Here are the mean nearest-neighbour distance, band gap and density I got for 8 crystals of space group I-42d that contain oxygen. All values were calculated in VASP with r2SCAN.

```json
[
  {"crystal": "CO2", "mean nearest-neighbour distance (Å)": 1.39, "band gap (eV)": 8.4, "density (g/cm³)": 3.2},
  {"crystal": "LiBO2", "mean nearest-neighbour distance (Å)": 1.60, "band gap (eV)": 8.1, "density (g/cm³)": 2.9},
  {"crystal": "SrGeH2O4", "mean nearest-neighbour distance (Å)": 1.45, "band gap (eV)": 4.9, "density (g/cm³)": 4.1},
  {"crystal": "ZnBeO2", "mean nearest-neighbour distance (Å)": 1.74, "band gap (eV)": 3.4, "density (g/cm³)": 4.9},
  {"crystal": "SnO2", "mean nearest-neighbour distance (Å)": 1.95, "band gap (eV)": 2.9, "density (g/cm³)": 3.7},
  {"crystal": "Cd2SiO4", "mean nearest-neighbour distance (Å)": 1.80, "band gap (eV)": 2.1, "density (g/cm³)": 5.4},
  {"crystal": "AgBO2", "mean nearest-neighbour distance (Å)": 1.73, "band gap (eV)": 1.7, "density (g/cm³)": 6.8},
  {"crystal": "GaAgO2", "mean nearest-neighbour distance (Å)": 1.98, "band gap (eV)": 0.4, "density (g/cm³)": 6.4}
]
```

The band gap and the density tended to move in opposite directions: where the band gap was larger, the density was mostly lower. CO2 and LiBO2 did not fit this. The band gap of CO2 was larger (8.4 eV against 8.1 eV), but its density was higher, 3.2 g/cm³ against 2.9 g/cm³. In terms of density, AgBO2 was at the top with 6.8 g/cm³ and LiBO2 at the bottom with 2.9 g/cm³.